### A table of maximum gap near the Fermi level and outward shift of the neighbours for point defects in crystals that contain lead

The table lists the maximum gap near the Fermi level and outward shift of the neighbours of 6 point defects in crystals that contain lead, all calculated with rev-vdW-DF2 in Quantum ESPRESSO.

| crystal | crystal structure | defect | max. gap near the Fermi level (eV) | mean outward shift of neighbours (Å) |
|---|---|---|---|---|
| PbS | P6_3mc | S vacancy, cell of 35 atoms | 0.20 | -0.091 |
| Sr2Pb2SO3 | Fmm2 | S vacancy, cell of 31 atoms | 0.39 | -0.189 |
| SnPb4Te2S3 | R3m | Pb vacancy (site 1 of 4), cell of 29 atoms | 0.44 | 0.041 |
| MgPbO2 | P4mm | Pb vacancy (site 1 of 3), cell of 23 atoms | 0.72 | 0.596 |
| PbO | P4/nmm | Pb vacancy, −1.5% biaxial strain in the (001) plane, cell of 31 atoms | 1.50 | 0.227 |
| CdPbBr4 | P2/m | Cd-on-Pb antisite, cell of 24 atoms | 2.48 | -0.206 |

Of the crystals in the table, the Cd-on-Pb antisite in CdPbBr4 has the largest maximum gap near the Fermi level, at 2.48 eV, while the S vacancy in PbS has the smallest, at 0.20 eV. In this table, the outward shift of the neighbours and the maximum gap near the Fermi level show no clear relation to each other.